Calculated degree of spin polarisation near the Fermi level, density of states near the Fermi level and maximum atomic spin moment for crystals that contain iron

This table gives calculated values of the degree of spin polarisation near the Fermi level, density of states near the Fermi level and maximum atomic spin moment for 10 crystals that contain iron, obtained with PBEsol in FLEUR MaX-R8.1. All calculations used structures previously relaxed with LDA. No calculation is involved in the mean atomic mass, which follows from the composition given by the formula.

```
crystal        structure  degree of spin polarisation (%)  mean atomic mass (u)  DOS within 0.2 eV of the Fermi level (states/eV per atom)  max. spin moment of an atom (μB)
Fe4N               Pm-3m                            15.53                  47.5                                                        1.0                              2.82
TiFeCoRe            P4mm                            27.33                  87.2                                                        1.2                              1.53
Fe4P               Pm-3m                            31.96                  50.9                                                        1.3                              3.08
Mn2FePd3            Cmmm                            40.10                  80.8                                                        0.9                              3.52
FeCoRuSi           F-43m                            40.78                  61.0                                                        0.5                              2.77
Fe3Co4Pt          I4/mmm                            44.92                  74.8                                                        0.7                              2.80
FeNiPt2           P4/mmm                            53.32                 126.2                                                        0.8                              3.07
Ba2GaFeO4F2       I4/mmm                            64.55                  50.2                                                        0.4                              3.46
FeO          zinc blende                            74.75                  35.9                                                        1.0                              3.31
FeHO2               Cmcm                            97.87                  22.2                                                        0.6                              0.92
```

Of the crystals listed, Mn2FePd3 has the largest maximum atomic spin moment, 3.52 μB, and FeHO2 has the smallest, 0.92 μB. Knowing the density of states near the Fermi level of a crystal in this table does not allow a useful estimate of its maximum atomic spin moment.

Calculations of this kind do not show whether all of these crystals can be made. Some of them exist only on paper.